## Crystals that contain magnesium: Grüneisen parameter, elastic constant C11 and linear thermal expansion coefficient at 300 K

In this exercise we look at 6 crystals that contain magnesium. Their Grüneisen parameter, elastic constant C11 and linear thermal expansion coefficient at 300 K were calculated with r2SCAN, using VASP, and are listed in the table.

```
crystal	Grüneisen parameter at 300 K	C11 (GPa)	linear thermal expansion at 300 K (×10⁻⁶/K)
MgHgO2 (R-3m)	1.253	156.58	10.5
MgSe (R3m)	0.630	76.62	6.1
MgO (rock salt)	1.551	320.98	9.9
MgTe (zinc blende)	0.558	48.85	5.7
Mg2TeSe (I-42d)	0.559	55.88	5.5
MgO (P4_2/mnm)	0.681	135.77	4.7
```

Every crystal holds the same place in the ranking by Grüneisen parameter as in the ranking by elastic constant C11. Splitting the table, the 3 crystals that contain oxygen give a mean elastic constant C11 of 204.44 GPa and the remaining ones 60.45 GPa. The elastic constant C11 ranges from 48.85 GPa for MgTe to 320.98 GPa for MgO (rock salt).